# Crystals of space group P3m1 that contain silver: elastic constant C11 and c-axis product of resistivity and mean free path

For 6 crystals of space group P3m1 that contain silver, the elastic constant C11 and c-axis product of resistivity and mean free path were calculated with r2SCAN, using the unnamed plane-wave code, and are listed in the table.

```
crystal,C11 (GPa),c-axis product of resistivity and mean free path (×10⁻¹⁶ Ω m²)
TiCuAg,155,14.25
Cu2AgRu,277,13.55
Al2CuAg,154,12.64
AlCuAgIr,277,12.01
AgRh2Ru,378,10.53
AgRhIr2,486,8.38
```

The elastic constant C11 is highest for AgRhIr2 and lowest for Al2CuAg, with values of 486 GPa and 154 GPa. On the whole, the c-axis product of resistivity and mean free path and the elastic constant C11 move in opposite directions: a larger c-axis product of resistivity and mean free path mostly goes with a lower elastic constant C11. For TiCuAg and Al2CuAg, the relation is reversed. The c-axis product of resistivity and mean free path of TiCuAg is larger (14.25 ×10⁻¹⁶ Ω m² against 12.64 ×10⁻¹⁶ Ω m²), but its elastic constant C11 is higher (155 GPa against 154 GPa).